This table contains calculated density and volume per atom for 16 crystals that contain silicon. Method: MACE-MPA-0. Program: MACE 0.3.16. The mean atomic mass is not a calculated result. It follows from the chemical formula.

```
crystal     structure  mean atomic mass (u)  density (g/cm³)  volume per atom (Å³)
TiSiN2O            Cc                 23.99              2.8                  14.4
KLaSi4           Pmmm                 48.39              3.6                  22.5
VSiC2          P6_3mc                 25.76              3.9                  11.1
SiGeSn2Se8       Pmmm                 80.83              5.2                  26.0
TiNbMoSi6          P2                 45.03              5.3                  14.1
ZrVSi2           Pmmm                 49.58              5.3                  15.4
NbSiAs         P4/nmm                 65.30              6.6                  16.4
Nb4FeSi        P4/mcc                 75.93              7.7                  16.3
SiPbO3            R32                 56.66              7.9                  11.9
TmCo2Si2       I4/mmm                 68.59              7.9                  14.4
Cd2CuAuSi2       F222                 90.25              8.4                  17.9
TaSiGe             Cm                 93.89             10.0                  15.6
IrRuSiGe         P4mm                 98.50             12.0                  13.6
NiPt5Si5Ge         Pm                103.93             12.0                  14.3
BeOs2Si       Heusler                104.39             14.6                  11.8
Pt6Si2Ge         P31m                144.36             15.7                  15.3
```

Crystals with a higher density tend to have a higher mean atomic mass. The tendency does not hold in every case. Compare SiPbO3 and SiGeSn2Se8: the former has the higher density (7.9 g/cm³ against 5.2 g/cm³), but its mean atomic mass is lower (56.66 u against 80.83 u). SiGeSn2Se8 is less dense than SiPbO3 although its atoms are heavier. The reason is the volume per atom: 26.0 Å³ for SiGeSn2Se8 against 11.9 Å³ for SiPbO3. The density is highest for Pt6Si2Ge (15.7 g/cm³) and lowest for TiSiN2O (2.8 g/cm³). Among the 5 crystals that contain germanium, the density averages 11.0 g/cm³. The other crystals average 6.7 g/cm³.